# Computed values of band gap and lattice parameter a: crystals with the zinc-blende structure

Calculations with PBEsol in the unnamed code gave the band gap and lattice parameter a shown here for 16 crystals with the zinc-blende structure. Unlike the other quantities, the mean atomic mass requires no calculation beyond the formula.

| crystal | mean atomic mass (u) | band gap (eV) | a (Å) |
|---|---|---|---|
| CsBr | 106.4 | 4.10 | 8.02 |
| BiSb | 165.4 | 0.00 | 7.02 |
| InBi | 161.9 | 0.00 | 6.72 |
| YAs | 81.9 | 1.48 | 6.39 |
| NaCl | 29.2 | 4.84 | 6.18 |
| AlSb | 74.4 | 1.14 | 6.16 |
| GaSb | 95.7 | 0.00 | 6.11 |
| InAs | 94.9 | 0.00 | 6.09 |
| KF | 29.0 | 5.26 | 5.85 |
| BeTe | 68.3 | 1.84 | 5.60 |
| CuCl | 49.5 | 0.55 | 5.29 |
| InN | 64.4 | 0.00 | 4.99 |
| GaN | 41.9 | 1.70 | 4.50 |
| VN | 32.5 | 0.00 | 4.38 |
| LiF | 13.0 | 7.67 | 4.31 |
| LiH | 4.0 | 4.01 | 4.26 |

The largest lattice parameter a in the table belongs to CsBr (8.02 Å), the smallest lattice parameter a to LiH (4.26 Å). A higher mean atomic mass mostly goes with a larger lattice parameter a in this set. Against the trend, BeTe, although its mean atomic mass (68.3 u) is higher than that of NaCl (29.2 u), has a lattice parameter a of 5.60 Å, which is smaller than the 6.18 Å of NaCl. Among the 3 crystals that contain nitrogen, the lattice parameter a averages 4.62 Å. The other crystals average 6.00 Å.